**Table of mean nearest-neighbour distance, basal-plane Drude plasma energy and product of resistivity and mean free path for crystals that contain tellurium**

For 14 crystals that contain tellurium, the mean nearest-neighbour distance, basal-plane Drude plasma energy and product of resistivity and mean free path given here come from PBEsol calculations run in VASP 6.6.1.

| crystal | structure | mean nearest-neighbour distance (Å) | basal-plane Drude plasma energy (eV) | resistivity × mean free path (×10⁻¹⁶ Ω m²) |
|---|---|---|---|---|
| AsTe2 | CdI2 type | 2.91 | 9.03 | 7.2 |
| GaInTe2 | R-3m | 2.97 | 6.67 | 12.1 |
| PtTe | NiAs type | 2.79 | 6.49 | 8.2 |
| IrTe2 | CdI2 type | 2.65 | 5.61 | 12.6 |
| PdTe | NiAs type | 2.78 | 5.41 | 9.4 |
| AgInTe2 | R-3m | 2.94 | 5.21 | 13.3 |
| CoTe | NiAs type | 2.58 | 4.77 | 9.9 |
| Sc2AsTe | R-3m | 2.75 | 4.34 | 17.6 |
| TlCu2Te2 | I4/mmm | 2.78 | 4.24 | 23.1 |
| GaTlTe2 | R-3m | 2.96 | 3.99 | 22.0 |
| AgSbTe2 | R-3m | 2.97 | 3.94 | 23.0 |
| YTe | WC type | 3.07 | 3.74 | 12.9 |
| ScTe | NiAs type | 2.91 | 2.93 | 17.4 |
| ZrTe | NiAs type | 2.90 | 2.65 | 34.5 |

The basal-plane Drude plasma energy tends to run against the product of resistivity and mean free path: a larger product of resistivity and mean free path usually comes with a lower basal-plane Drude plasma energy. TlCu2Te2 and ScTe go against this tendency: TlCu2Te2 has the larger product of resistivity and mean free path (23.1 ×10⁻¹⁶ Ω m² against 17.4 ×10⁻¹⁶ Ω m²), yet its basal-plane Drude plasma energy is higher (4.24 eV against 2.93 eV). The product of resistivity and mean free path of ZrTe, 34.5 ×10⁻¹⁶ Ω m², is the largest product of resistivity and mean free path listed, while that of AsTe2, 7.2 ×10⁻¹⁶ Ω m², is the smallest product of resistivity and mean free path.